Collected below are the maximum shift of a host atom and defect formation energy of 9 point defects in crystals that contain silicon, obtained from rev-vdW-DF2 calculations carried out with CP2K.

\begin{tabular}{lrrrr}
\hline
crystal & crystal structure & defect & max. shift of a host atom (Å) & defect formation energy (eV) \\
\hline
Si3Sn3N8 & Pm & Si-on-Sn antisite (site 2 of 3), cell of 28 atoms & 0.405 & -4.1 \\
Si2Ge5C & P3m1 & C vacancy, cell of 31 atoms & 1.531 & -2.3 \\
Sr2Si & Pnma & H interstitial, cell of 25 atoms & 0.397 & 0.2 \\
Si5Ge2SnC4 & Cm & Ge vacancy (next to 4 Si), cell of 23 atoms & 0.788 & 0.2 \\
SiGeSn2 & P3m1 & Sn vacancy (next to 1 Ge and 3 Sn), cell of 31 atoms & 0.600 & 0.5 \\
PdPtSi2 & P2\_1/m & Si vacancy (site 1 of 2), cell of 31 atoms & 0.161 & 1.0 \\
Si5C & P3m1 & Si vacancy (site 2 of 5), cell of 23 atoms & 0.322 & 2.4 \\
NbW2Si5Ge & Cm & Ge-on-W antisite (next to 2 Ge and 8 Si), cell of 27 atoms & 0.157 & 4.1 \\
W4Si5Ge3 & Amm2 & Si-on-W antisite (next to 2 Ge and 8 Si), cell of 24 atoms & 0.210 & 4.2 \\
\hline
\end{tabular}

Broadly speaking, maximum shift of a host atom and defect formation energy move in opposite directions: the crystals whose maximum shift of a host atom is larger mostly show a lower defect formation energy. Counter to this trend, the maximum shift of a host atom of the Ge vacancy in Si5Ge2SnC4 (0.788 Å) is larger than that of the Si-on-Sn antisite in Si3Sn3N8 (0.405 Å), and yet the defect formation energy of the Ge vacancy in Si5Ge2SnC4 (0.2 eV) is higher than that of the Si-on-Sn antisite in Si3Sn3N8 (−4.1 eV). At the upper end of the defect formation energy values stands the Si-on-W antisite in W4Si5Ge3 with 4.2 eV. The lower end is held by the Si-on-Sn antisite in Si3Sn3N8, with −4.1 eV.